# Maximum zone-centre phonon frequency without LO shift, bulk modulus, elastic constant C11 and density across crystals that contain carbon

We calculate the maximum zone-centre phonon frequency without LO shift, bulk modulus, elastic constant C11 and density of 12 crystals that contain carbon with PET-OMat-S, running UPET, and collect the results in this table.

| crystal | structure | max. phonon at Γ, no LO shift (cm⁻¹) | bulk modulus (GPa) | C11 (GPa) | density (g/cm³) |
|---|---|---|---|---|---|
| KAgMo2C2 | P-6m2 | 612.69 | 103.5 | 202.0 | 6.466 |
| ScTaInC | P-6m2 | 592.97 | 116.4 | 233.2 | 8.652 |
| VGaC2 | R3m | 753.15 | 155.0 | 252.3 | 4.899 |
| GaMo2C | R3m | 592.54 | 183.1 | 279.0 | 8.496 |
| Zr3CN | R3c | 554.11 | 176.3 | 302.7 | 6.644 |
| Zr3Al2W3C4 | P3m1 | 582.91 | 183.1 | 302.9 | 9.258 |
| Ta4AlInC2 | P-6m2 | 662.23 | 178.1 | 306.4 | 12.173 |
| Ta2AlC | R3m | 655.12 | 188.3 | 332.8 | 11.456 |
| ZrMo2CN2 | I4/mmm | 689.37 | 261.6 | 368.2 | 8.131 |
| Zr3Hf2CN4 | I4mm | 563.35 | 236.2 | 420.4 | 9.562 |
| NbRu4MoC6 | P-6m2 | 638.48 | 316.4 | 465.4 | 9.061 |
| HfTaNb2C4 | R3m | 668.44 | 275.2 | 492.6 | 10.595 |

The maximum zone-centre phonon frequency without LO shift ranges from 554.11 cm⁻¹ for Zr3CN to 753.15 cm⁻¹ for VGaC2. In these data, the maximum zone-centre phonon frequency without LO shift does not follow the elastic constant C11 in any clear way.